**Calculated formation energy and density of states near the Fermi level for crystals of space group Pmma that contain tin**

Below are the formation energy and density of states near the Fermi level for 6 crystals of space group Pmma that contain tin, calculated with PBEsol as implemented in VASP. The mean atomic mass column comes straight from the chemical formula rather than from the calculations.

```
crystal  formation energy (eV/atom)  DOS within 0.2 eV of the Fermi level (states/eV per atom)  mean atomic mass (u)
GeSn                           0.06                                                      0.096                    96
Si3Sn                          0.09                                                      0.155                    51
SnPb                           0.18                                                      0.187                   163
AgAuSn2                       -0.11                                                      0.340                   136
CuAuSn2                       -0.13                                                      0.348                   124
CoAuSn2                       -0.16                                                      0.502                   123
```

The formation energy spans from -0.16 eV/atom for CoAuSn2 up to 0.18 eV/atom for SnPb. There is a general tendency for the formation energy to be lower where the density of states near the Fermi level is higher, with some exceptions. One pair that goes against the trend is SnPb and GeSn. The density of states near the Fermi level is 0.187 states/eV per atom for SnPb and 0.096 states/eV per atom for GeSn, while the formation energy is 0.18 eV/atom and 0.06 eV/atom, so the formation energy of SnPb is higher despite its higher density of states near the Fermi level.